# Lattice parameter b and maximum zone-centre phonon frequency without LO shift across crystals of space group F222, computed values

Each of the 10 crystals of space group F222 in the table was calculated with SevenNet-0 in SevenNet 0.13.0, and the columns give the lattice parameter b and maximum zone-centre phonon frequency without LO shift that came out.

| crystal | b (Å) | max. phonon at Γ, no LO shift (cm⁻¹) |
|---|---|---|
| VNiSi2Ge2 | 7.89 | 255.8 |
| TiVSi4 | 8.04 | 349.3 |
| HfNiSi2Ge2 | 8.31 | 235.6 |
| TiNbSi4 | 8.33 | 336.4 |
| TiVGe4 | 8.47 | 250.5 |
| TiMoSi2Ge2 | 8.50 | 319.4 |
| ZrVGe4 | 8.64 | 232.3 |
| LuVGe4 | 8.69 | 214.2 |
| ScTaGa2As2 | 8.82 | 264.4 |
| Hf3Co4Ni2Si6 | 9.56 | 485.3 |

- Sorted from the highest maximum zone-centre phonon frequency without LO shift to the lowest maximum zone-centre phonon frequency without LO shift, the list starts with Hf3Co4Ni2Si6 at 485.3 cm⁻¹ and ends with LuVGe4 at 214.2 cm⁻¹.
- For this set of crystals there is no obvious connection between the lattice parameter b and the maximum zone-centre phonon frequency without LO shift.
- The mean maximum zone-centre phonon frequency without LO shift is 251.3 cm⁻¹ among the 6 crystals that contain germanium and 358.9 cm⁻¹ among the rest.